Below are 11 films that contain arsenic. For each, minimum direct gap and surface energy were computed with PBE in VASP.

```
crystal          crystal structure    film  minimum direct gap (eV)  surface energy (J/m²)
GaAlAs2(100)                Pmn2_1   4.1 Å                    1.938                    0.5
Ga4InAs5(11-20)                R3m   4.1 Å                    1.709                    0.4
In4SbAs3(11-20)               P3m1   4.4 Å                    1.675                    0.3
CaZn2As2(11-20)              P-3m1   4.2 Å                    1.502                    0.5
Al3Ga2As5(100)               I-4m2   8.1 Å                    1.440                    0.6
Al6As5P(10-10)                P31m   6.0 Å                    1.339                    0.7
Al2SbAs(11-20)                 R3m   8.5 Å                    1.313                    0.5
AlInSbAs(110)               P222_1   4.4 Å                    1.276                    0.4
AlTlAsP(010)                    Pm  10.4 Å                    0.903                    0.4
AlGaAsN(11-20)                P3m1   7.1 Å                    0.862                    0.0
GaInAs2(100)                    C2  21.1 Å                    0.374                    0.5
```

The largest minimum direct gap belongs to GaAlAs2(100) (1.938 eV), and the smallest minimum direct gap to GaInAs2(100) (0.374 eV). The minimum direct gap does not follow the surface energy in any clear way.